**Crystals that contain niobium and their elastic constant C13, Poisson's ratio and elastic constant C44**

Below, 15 crystals that contain niobium are listed together with their elastic constant C13, Poisson's ratio and elastic constant C44. All values were computed in the unnamed code with r2SCAN.

| crystal | C13 (GPa) | Poisson's ratio | C44 (GPa) |
|---|---|---|---|
| TiNbB4 (P6/mmm) | 140.1 | 0.15 | 255 |
| NbAl3 (I4/mmm) | 51.1 | 0.17 | 116 |
| NbN (I4_1md) | 146.4 | 0.20 | 221 |
| TaNbV2C4 (P4/mmm) | 138.0 | 0.22 | 188 |
| Nb3AlC2 (P6_3/mmc) | 131.6 | 0.22 | 160 |
| TaNbN2 (P-3m1) | 167.9 | 0.23 | 220 |
| Nb2WCN2 (P-6m2) | 149.9 | 0.25 | 208 |
| NbPO5 (P4/nmm) | 56.6 | 0.27 | 42 |
| Ta2NbP3 (P-3m1) | 142.1 | 0.28 | 138 |
| NbAl5Pt2 (I4/mmm) | 115.3 | 0.29 | 89 |
| Nb3GeO8 (P4/mmm) | 49.7 | 0.32 | 27 |
| Ta2NbSiC4 (P3m1) | 150.4 | 0.32 | 66 |
| Nb2W3 (I4/mmm) | 166.2 | 0.32 | 89 |
| NbPbS2 (P6_3/mmc) | 22.1 | 0.34 | 8 |
| ZrNbSi (P3m1) | 93.0 | 0.35 | 58 |

The highest elastic constant C44 in the table belongs to TiNbB4 (255 GPa), the lowest elastic constant C44 to NbPbS2 (8 GPa). A higher Poisson's ratio is, for most entries, accompanied by a lower elastic constant C44. The trend does not hold for TaNbN2 and NbAl3. Although the Poisson's ratio of TaNbN2, 0.23, is higher than that of NbAl3, 0.17, the elastic constant C44 of TaNbN2 (220 GPa) is higher than that of NbAl3 (116 GPa). The 3 crystals that contain nitrogen have a mean elastic constant C44 of 216 GPa, compared with 103 GPa for the others.